None of the numbers below were measured. The surface energy and mean nearest-neighbour distance of these 8 films with (110) faces were calculated with EAM in LAMMPS.

| crystal | crystal structure | film | surface energy (J/m²) | mean nearest-neighbour distance (Å) |
|---|---|---|---|---|
| AlNi(110) | CsCl type | 12.2 Å | 1.887 | 2.44 |
| FeCo2Ni3(110) | P4mm | 5.2 Å | 1.892 | 2.48 |
| FeNi2(110) | I4/mmm | 3.6 Å | 1.794 | 2.48 |
| Fe2NiCu(110) | P4/mmm | 3.6 Å | 1.624 | 2.49 |
| Pt(110) | fcc | 9.7 Å | 1.755 | 2.62 |
| WMo(110) | Cmme | 9.0 Å | 2.772 | 2.68 |
| Ru(110) | fcc | 9.4 Å | 2.902 | 2.68 |
| Au(110) | fcc | 13.2 Å | 0.977 | 2.78 |

There is no clear trend linking mean nearest-neighbour distance and surface energy among these crystals. Au(110) has the largest mean nearest-neighbour distance in the table, at 2.78 Å, and AlNi(110) the smallest, at 2.44 Å.